**Crystals that contain fluorine, with calculated band gap and effective hole mass**

For 8 crystals that contain fluorine, the band gap and effective hole mass were calculated with PBE, using Quantum ESPRESSO 7.5. The results are given in the following table. The structures used were those relaxed previously with PBEsol, a separate method. The mean atomic mass in the table is not a result of the calculations. It follows directly from the chemical formula.

| crystal | mean atomic mass (u) | band gap (eV) | hole mass (mₑ) |
|---|---|---|---|
| LaMg2Te3F (P-6m2) | 84.19 | 1.456 | 0.435 |
| CsIF2 (R-3m) | 74.45 | 2.498 | 1.886 |
| RbIF2 (R-3m) | 62.59 | 2.516 | 2.053 |
| Ba3SrF8 (Pm-3m) | 54.30 | 6.617 | 3.237 |
| CaPbF4 (R-3m) | 53.88 | 4.612 | 4.649 |
| BaSr3F8 (Pm-3m) | 46.01 | 6.706 | 2.785 |
| CsKH2F4 (I422) | 31.25 | 6.615 | 2.987 |
| K2HF (P4/mmm) | 24.55 | 4.104 | 1.224 |

The data show that a larger effective hole mass is usually found alongside a larger band gap. Compared with CaPbF4, BaSr3F8 has a larger band gap, 6.706 eV against 4.612 eV. Its effective hole mass, however, is smaller: 2.785 mₑ against 4.649 mₑ. The largest effective hole mass in the table is that of CaPbF4, at 4.649 mₑ, and the smallest is that of LaMg2Te3F, at 0.435 mₑ.